**Computed transverse speed of sound, shear modulus and formation energy of crystals of two elements**

The table below contains 7 crystals of two elements. For each of them it gives the transverse speed of sound, shear modulus and formation energy, which were calculated with PBE using VASP 6.6.1.

```
crystal,transverse speed of sound (km/s),shear modulus (GPa),formation energy (eV/atom)
GeTe (NiAs type),2.2,28.7,-0.022
AlPt3 (Cu3Au type),2.3,93.1,-0.687
NbW (Cmmm),2.4,79.0,-0.051
GeTe (rock salt),2.6,41.2,-0.074
TiZn (R-3m),2.7,42.6,-0.040
RuAs2 (Pnnm),3.6,106.1,-0.383
Ti2Al3 (R-3m),3.9,53.7,-0.111
```

Of all crystals in the table, GeTe (NiAs type) has the highest formation energy (-0.022 eV/atom) and AlPt3 the lowest (-0.687 eV/atom). The shear modulus and the formation energy tend to run in opposite directions here: a higher shear modulus usually comes with a lower formation energy. NbW and GeTe (rock salt) go against this tendency. The shear modulus of NbW (79.0 GPa) is higher than that of GeTe (rock salt) (41.2 GPa), yet its formation energy (-0.051 eV/atom) is higher than the formation energy of GeTe (rock salt) (-0.074 eV/atom).